### Crystals that contain magnesium: Young's modulus, band gap and formation energy

Below are 6 crystals that contain magnesium with their Young's modulus, band gap and formation energy. We computed them with SOGGA, using VASP.

```
crystal      structure  Young's modulus (GPa)  band gap (eV)  formation energy (eV/atom)
CaMgGaAgSe4        I-4                  22.61            1.4                     -0.8613
Mg2GaAgSe4       I-42m                  42.48            1.4                     -0.7518
Mg2AlCuSe4       I-42m                  50.63            1.4                     -0.8233
Mg3BeSe4         P-43m                  51.76            2.6                     -0.9949
MgZn2SeS2        I-4m2                  67.54            2.0                     -0.8964
MgBe3Se4         P-43m                  86.61            2.5                     -0.7710
```

In Young's modulus, CaMgGaAgSe4 sits at the bottom with 22.61 GPa. MgBe3Se4 sits at the top with 86.61 GPa. The band gap and the Young's modulus mostly go together: a larger band gap usually means a higher Young's modulus. Mg3BeSe4 is an exception. Its band gap is larger than that of MgZn2SeS2 (2.6 eV against 2.0 eV), but its Young's modulus is lower (51.76 GPa against 67.54 GPa).